Single layers: band gap and mean nearest-neighbour distance

Consider 8 single layers. For each of them, band gap and mean nearest-neighbour distance were calculated with revPBE, using SIESTA 5.4.2, and the results are collected in the table.

\begin{tabular}{lrr}
\hline
crystal & band gap (eV) & mean nearest-neighbour distance (Å) \\
\hline
HfPbTe2Se2 & 0.000 & 2.798 \\
MoTe2 & 0.972 & 2.774 \\
MoSe2 & 1.362 & 2.581 \\
InAsS4 & 0.000 & 2.502 \\
MoS2 & 1.534 & 2.430 \\
Ge3AsP2 & 1.584 & 2.427 \\
CoSe2 & 0.000 & 2.426 \\
MoO2 & 0.905 & 2.051 \\
\hline
\end{tabular}

Plotted against each other, mean nearest-neighbour distance and band gap would show no clear trend in this table. Similar mean nearest-neighbour distance does not guarantee similar band gap, as Ge3AsP2 (2.427 Å, 1.584 eV) and CoSe2 (2.426 Å, 0.000 eV) show. Averaged over the 4 crystals that contain molybdenum, the band gap comes to 1.193 eV, compared with 0.396 eV for the rest.